**Mean nearest-neighbour distance, density and formation energy across crystals that contain germanium**

The table lists the mean nearest-neighbour distance, density and formation energy of 13 crystals that contain germanium, calculated with LDA in GPAW. The calculations do not produce the mean atomic mass. The formula determines it.

```
crystal,mean nearest-neighbour distance (Å),mean atomic mass (u),density (g/cm³),formation energy (eV/atom)
Sc2GeTe4 (I-4m2),2.85,96,5.909,-0.83
Sc2GeTe3Se (Imm2),2.73,89,5.756,-0.91
W2Si3Ge (Aem2),2.58,87,10.729,-0.31
GaGeBiS4 (I-4m2),2.55,69,5.520,-0.34
Be2Ge2Pb (P4/nmm),2.51,74,7.568,0.27
Ge3Sn (P6_3mc),2.49,84,5.598,0.06
SiGe11 (P3m1),2.42,69,5.185,0.01
SiGe7 (R3),2.42,67,5.565,0.12
ZrCo6Ge6 (P6/mmm),2.41,68,9.022,-0.46
SrLi2GeS4 (I-42m),2.37,38,3.174,-1.38
Ge7C (R3),2.17,65,6.069,0.36
GeSn2N4 (P2_1/m),1.91,52,5.895,-0.06
WSiGe2O8 (Cmm2),1.84,40,7.107,-2.24
```

At 10.729 g/cm³, the density of W2Si3Ge is the highest in the set. SrLi2GeS4 has the lowest, 3.174 g/cm³. The mean atomic mass gives no useful indication of the density here. With a mean atomic mass of 67 u for SiGe7 and 68 u for ZrCo6Ge6, the two match closely, yet their densities differ clearly: 5.565 g/cm³ against 9.022 g/cm³.

The calculations say nothing about whether each of these crystals can be made. Some of them exist only on paper.